## Calculated minimum direct gaps of crystals that contain carbon

Listed below are 6 crystals that contain carbon with their minimum direct gaps. These are calculated values, obtained with LDA in ABINIT 10.8.3. All structures had first been relaxed with HSE06+D3, and the calculations were made on those. I should add that the mean atomic mass comes from the formula, not from the calculations.

```
crystal        mean atomic mass (u)  minimum direct gap (eV)
CS2 (rutile)                     25                    2.952
Te2C (rutile)                    89                    1.700
CO2 (Pa-3)                       15                    6.565
CO2 (Cmce)                       15                    6.750
CO2 (rutile)                     15                    6.740
Se2C (rutile)                    57                    2.335
```

The mean atomic mass and the minimum direct gap tend to move in opposite directions: crystals with a higher mean atomic mass mostly show a smaller minimum direct gap. The minimum direct gap ranges from 1.700 eV for Te2C to 6.750 eV for CO2 (Cmce).